# Palladium vacancies: maximum shift of a host atom and outward shift of the neighbours

The table lists the maximum shift of a host atom and outward shift of the neighbours of 17 palladium vacancies. All values were calculated with r2SCAN in the unnamed code.

| crystal | crystal structure | defect | max. shift of a host atom (Å) | mean outward shift of neighbours (Å) |
|---|---|---|---|---|
| PdTe2 | CdI2 type | Pd vacancy, cell of 26 atoms | 0.3 | 0.26 |
| Li2PdO2 | Immm | Pd vacancy, cell of 44 atoms | 0.3 | 0.15 |
| BaPd2As2 | I4/mmm | Pd vacancy, cell of 24 atoms | 0.1 | 0.08 |
| PdSe2 | Pa-3 | Pd vacancy, cell of 23 atoms | 0.1 | 0.05 |
| K2PdC2 | P-3m1 | Pd vacancy, cell of 29 atoms | 0.1 | 0.01 |
| La3Pd4 | R-3 | Pd vacancy (site 1 of 3), cell of 27 atoms | 0.1 | 0.00 |
| LuPd3 | Cu3Au type | Pd vacancy, cell of 31 atoms | 0.1 | −0.03 |
| Pd4Mo | R-3m | Pd vacancy (next to 12 Pd), cell of 34 atoms | 0.0 | −0.03 |
| CaNbPd6 | P4/mmm | Pd vacancy (next to 2 Ca, 2 Nb and 8 Pd), cell of 31 atoms | 0.1 | −0.03 |
| TlPd3 | I4/mmm | Pd vacancy (site 1 of 3), cell of 31 atoms | 0.1 | −0.03 |
| MnPd2 | Pnma | Pd vacancy (site 1 of 2), cell of 23 atoms | 0.1 | −0.04 |
| TiPd5Si | P4/mmm | Pd vacancy (11-fold site), cell of 27 atoms | 0.1 | −0.04 |
| Pd | I4/mmm | Pd vacancy, +1% biaxial strain in the (001) plane, cell of 26 atoms | 0.0 | −0.04 |
| PdPt2 | I4/mmm | Pd vacancy, cell of 26 atoms | 0.1 | −0.05 |
| Pd5PtSi3 | Amm2 | Pd vacancy (site 1 of 3), cell of 35 atoms | 0.2 | −0.06 |
| Pd2Te3 | R-3 | Pd vacancy (8-fold site), cell of 39 atoms | 0.2 | −0.07 |
| CoNi9Pd2 | P4/mmm | Pd vacancy, cell of 47 atoms | 0.1 | −0.07 |

No consistent relation between the maximum shift of a host atom and the outward shift of the neighbours appears in this set.